## Electronic permittivity, birefringence and effective electron mass for a set of crystals that contain potassium

Calculations with LDA in Quantum ESPRESSO 7.5 provided the electronic permittivity, birefringence and effective electron mass of the 7 crystals that contain potassium in the table.

```
crystal,electronic relative permittivity,"birefringence, extraordinary less ordinary index",electron mass (mₑ)
KHF2 (I4/mcm),2.027,-0.021,0.555
CsKH2F4 (I422),2.140,-0.010,0.508
CsK3Cl4 (Im-3m),2.918,0.000,0.387
Cs3KCl4 (Im-3m),3.078,0.000,0.443
K3NaS2 (Fd-3m),3.755,0.000,0.303
KLaO2 (R-3m),3.777,-0.208,0.766
KTaO3 (cubic perovskite),5.471,0.000,0.378
```

KLaO2 has the largest effective electron mass of all entries, 0.766 mₑ, while K3NaS2 has the smallest effective electron mass, 0.303 mₑ. A higher birefringence is mostly accompanied by a smaller effective electron mass in this table.